Calculated defect formation energy, maximum shift of a host atom, gap between filled and empty levels and outward shift of the neighbours for 10 point defects in crystals that contain oxygen are given in the table. The calculations used PBEsol as implemented in the unnamed code.

| crystal | crystal structure | defect | defect formation energy (eV) | max. shift of a host atom (Å) | gap between filled and empty levels (eV) | mean outward shift of neighbours (Å) |
|---|---|---|---|---|---|---|
| CdSiSnO5 | C2/c | Si-on-Sn antisite, cell of 48 atoms | -2.44 | 0.3 | 2.1 | -0.2 |
| Ca3SiO5 | R3m | Ca vacancy (site 1 of 3), cell of 26 atoms | 8.01 | 0.6 | 0.0 | 0.3 |
| InCu7O4 | C2/m | In-on-Cu antisite (site 2 of 4), cell of 36 atoms | -0.17 | 1.6 | 0.2 | 0.7 |
| MnSeO4 | Cmcm | Mn vacancy, cell of 35 atoms | 1.96 | 0.3 | 0.0 | 0.2 |
| LaBiTeO2 | I4mm | Bi-on-La antisite, cell of 25 atoms | 5.16 | 0.0 | 0.9 | 0.0 |
| GeO2 | P3_221 | O vacancy, cell of 26 atoms | 3.14 | 0.3 | 3.4 | -0.3 |
| MgZnO2 | Cm | Zn vacancy (site 1 of 4), cell of 31 atoms | 6.00 | 0.2 | 0.0 | 0.2 |
| LaTaSi2O8 | I-4m2 | Si vacancy (site 2 of 2), cell of 47 atoms | 8.43 | 0.5 | 2.2 | -0.2 |
| Ga4InCu3O8 | Pmm2 | Cu vacancy (site 1 of 3), cell of 31 atoms | 1.03 | 0.1 | 0.0 | 0.1 |
| TiO2 | I4_1/amd | Ti vacancy, cell of 29 atoms | 6.38 | 0.4 | 0.0 | 0.2 |

Crystals with a larger outward shift of the neighbours tend to have a smaller gap between filled and empty levels, although the trend is not strict. This does not hold for the In-on-Cu antisite in InCu7O4 and the Mn vacancy in MnSeO4. Although the outward shift of the neighbours of the In-on-Cu antisite in InCu7O4 is larger (0.7 Å compared with 0.2 Å), its gap between filled and empty levels is larger (0.2 eV compared with 0.0 eV). Only neutral defects are considered here, and the energies assume exchange of atoms with the pure elements.